The table below lists the effective electron mass, mean nearest-neighbour distance and minimum direct gap of 9 sheets that contain tellurium. All values were calculated with PBE+D3(BJ) in CP2K 2026.2.

```
crystal              form  electron mass (mₑ)  mean nearest-neighbour distance (Å)  minimum direct gap (eV)
Al2TeSe          3 layers               0.411                               2.5515                      1.2
GaTe         single layer               0.282                               2.5747                      1.9
In4TeSe2S    single layer               0.198                               2.6505                      1.4
GaIn3Te2Se2  single layer               0.177                               2.6686                      1.2
BiSb3Te2Se4      2 layers               0.097                               2.8669                      0.5
BiSbTe2Se        3 layers               0.084                               3.0171                      0.3
BiSb3Te6     single layer               0.097                               3.0370                      0.9
Sb2Te3       single layer               0.098                               3.0418                      1.0
BiSbTe3          3 layers               0.084                               3.0744                      0.3
```

As a general tendency, the minimum direct gap and the effective electron mass rise together: crystals whose minimum direct gap is larger usually have a larger effective electron mass. This does not hold for In4TeSe2S and Al2TeSe. Although In4TeSe2S has the larger minimum direct gap of the two (1.4 eV against 1.2 eV), its effective electron mass is smaller, at 0.198 mₑ against 0.411 mₑ. Among the crystals, 5 contain antimony. Their mean effective electron mass is 0.092 mₑ, compared with 0.267 mₑ for the remaining ones.